The table lists the band gap and mean nearest-neighbour distance of 7 films that contain cadmium. All values were calculated with PBE in VASP 6.6.1.

```
crystal           crystal structure    film  band gap (eV)  mean nearest-neighbour distance (Å)
InCd3(10-10)                   R-3m   4.8 Å            0.0                                3.067
LiCdAs(110)            half-Heusler  11.2 Å            0.4                                2.705
Li2ZnCdP2(11-20)                R3m   6.3 Å            0.9                                2.484
CdSe(10-10)                wurtzite  11.4 Å            1.1                                2.632
MgCdSe2(10-10)               P6_3mc  11.2 Å            1.2                                2.562
Zn4CdTeS4(010)                  R3m   8.0 Å            1.7                                2.356
Zn4CdSe5(100)                 I-4m2   4.1 Å            2.1                                2.422
```

The mean nearest-neighbour distance ranges from 2.356 Å for Zn4CdTeS4(010) to 3.067 Å for InCd3(10-10). The band gap tends to fall as the mean nearest-neighbour distance rises. It is mostly smaller where the mean nearest-neighbour distance is larger. Check CdSe(10-10) and Li2ZnCdP2(11-20) for yourself. CdSe(10-10) has the larger mean nearest-neighbour distance (2.632 Å, against 2.484 Å for Li2ZnCdP2(11-20)), yet its band gap (1.1 eV) is larger than that of Li2ZnCdP2(11-20) (0.9 eV).